**Table of computed density of states near the Fermi level and Fermi velocity for crystals of space group Amm2**

Below we give the density of states near the Fermi level and Fermi velocity for 17 crystals of space group Amm2, as calculated with r2SCAN in VASP 6.6.1. The geometries stem from an earlier relaxation at the PBE level. The mean atomic mass column reflects the composition only and is not a result of the calculations.

\begin{tabular}{lrrr}
\hline
crystal & DOS within 0.2 eV of the Fermi level (states/eV per atom) & mean Fermi velocity (×10⁵ m/s) & mean atomic mass (u) \\
\hline
CoCuC2 & 0.47 & 2.44 & 36.63 \\
FePdB2 & 0.38 & 3.57 & 45.97 \\
LaNiC2 & 0.48 & 3.02 & 55.41 \\
La2GaCd & 0.89 & 2.60 & 114.99 \\
La2CdPb & 1.20 & 1.88 & 149.36 \\
FeNiB2 & 0.28 & 4.32 & 34.04 \\
YCoC2 & 0.36 & 2.34 & 42.97 \\
FePtB2 & 0.31 & 4.00 & 68.14 \\
YIrC2 & 0.22 & 4.14 & 76.29 \\
CoNiB2 & 0.50 & 3.45 & 34.81 \\
FeCoB2 & 0.55 & 2.20 & 34.10 \\
CoAgB2 & 0.38 & 3.19 & 47.11 \\
Ga2NiAg & 0.40 & 7.20 & 76.50 \\
La2CdGe & 0.98 & 2.00 & 115.72 \\
La2CdSn & 1.16 & 1.86 & 127.23 \\
MnFeB2 & 0.40 & 4.02 & 33.10 \\
CoPtB2 & 0.43 & 4.05 & 68.91 \\
\hline
\end{tabular}

Ga2NiAg has the highest Fermi velocity in the table (7.20 ×10⁵ m/s), and La2CdSn has the lowest Fermi velocity (1.86 ×10⁵ m/s). The density of states near the Fermi level and the Fermi velocity run in opposite directions: where the density of states near the Fermi level is higher, the Fermi velocity is usually lower. The trend does not hold for CoNiB2 and YCoC2. Although the density of states near the Fermi level of CoNiB2 is higher (0.50 states/eV per atom against 0.36 states/eV per atom), its Fermi velocity is higher (3.45 ×10⁵ m/s against 2.34 ×10⁵ m/s). In the series La2CdGe 2.00 ×10⁵ m/s, La2CdSn 1.86 ×10⁵ m/s, La2CdPb 1.88 ×10⁵ m/s, one element moves down its group of the periodic table, and the Fermi velocity changes direction along the way. Averaged over the 4 crystals that contain cadmium, the Fermi velocity is 2.08 ×10⁵ m/s. The other crystals give a mean of 3.69 ×10⁵ m/s.